**Crystals that contain aluminium compared by band gaps**

For 7 crystals that contain aluminium, the band gaps were calculated with r2SCAN+rVV10 in VASP 6.6.1. The results are listed in the table below. All calculations used structures previously relaxed with r2SCAN. Unlike the calculated properties, the mean atomic mass requires nothing beyond the formula.

```
crystal,band gap (eV),mean atomic mass (u)
AlCu2Ag (F-43m),0.000,65.5
Sc5Al3N8 (R-3m),0.796,26.1
AlRu (CsCl type),0.000,64.0
AlGa4N5 (I-4m2),2.545,37.6
Ti2AlW2C3 (P3m1),0.000,65.8
ZnAl2S4 (I-4),3.626,35.4
Al3GaAs3P (Pm),1.677,50.8
```

As a rule, a larger band gap goes with a lower mean atomic mass, though not in every case. The tendency does not hold for AlGa4N5 and Sc5Al3N8. The band gap of AlGa4N5, 2.545 eV, is larger than that of Sc5Al3N8, 0.796 eV, but its mean atomic mass, 37.6 u, is higher than the 26.1 u of Sc5Al3N8.